# Sheets that contain tellurium and their calculated electron affinity and energy above the bulk

The entries in the table are the electron affinity and energy above the bulk of 12 sheets that contain tellurium, computed with rev-vdW-DF2 in Quantum ESPRESSO 7.5.

\begin{tabular}{lrrr}
\hline
crystal & form & electron affinity (eV) & energy above the bulk (J/m²) \\
\hline
AlTe & 2 layers & 3.44 & 0.265 \\
W2Te3S & single layer & 3.81 & 0.321 \\
Ga5InTe6 & single layer & 3.88 & 0.267 \\
Mo2Te3Se & 2 layers & 3.96 & 0.379 \\
MoTe2 & 2 layers & 4.08 & 0.370 \\
SnTe & single layer & 4.13 & 0.279 \\
PbSb2Te4 & single layer & 4.48 & 0.361 \\
Bi2Te3 & 2 layers & 4.68 & 0.347 \\
ZnBi2Te4 & single layer & 4.68 & 0.352 \\
CdPTe3 & 2 layers & 4.74 & 0.295 \\
ScSiTe3 & 2 layers & 4.95 & 0.296 \\
BiSbTeSe2 & 2 layers & 5.07 & 0.322 \\
\hline
\end{tabular}

The electron affinity ranges from 3.44 eV for AlTe to 5.07 eV for BiSbTeSe2. No clear trend links the electron affinity to the energy above the bulk among the entries listed. With 4.08 eV and 4.13 eV, MoTe2 and SnTe are close in electron affinity, yet their energy above the bulk is 0.370 J/m² and 0.279 J/m² respectively. The mean electron affinity is 4.81 eV for the 3 crystals that contain bismuth and 4.16 eV for all other crystals in the table.